The following table holds calculated values of the mean nearest-neighbour distance and lattice parameter c for 13 crystals of space group Cc that contain nitrogen. The calculations were done with PBE in VASP.

\begin{tabular}{lrr}
\hline
crystal & mean nearest-neighbour distance (Å) & c (Å) \\
\hline
Hf3TiN2 & 2.17 & 6.0630 \\
WMoN2 & 2.16 & 5.7240 \\
ScIn2N3 & 2.14 & 6.7114 \\
Ga3P2N & 2.12 & 6.2958 \\
Na3WN3 & 2.11 & 6.4313 \\
Ge2SnN4 & 1.88 & 6.1235 \\
Si2PbN4 & 1.79 & 5.9044 \\
ZrSi2N4 & 1.77 & 5.7450 \\
Si3Ge3N8 & 1.76 & 5.8231 \\
Si2GeN4 & 1.76 & 5.7215 \\
ZrSiN2O & 1.74 & 5.3798 \\
HfSiN2O & 1.73 & 5.3726 \\
TiSiN2O & 1.72 & 5.1266 \\
\hline
\end{tabular}

A tendency can be seen for the lattice parameter c to be larger where the mean nearest-neighbour distance is larger. This does not hold for WMoN2 and Ge2SnN4. The mean nearest-neighbour distance of WMoN2 is larger (2.16 Å against 1.88 Å), but its lattice parameter c is smaller, at 5.7240 Å against 6.1235 Å.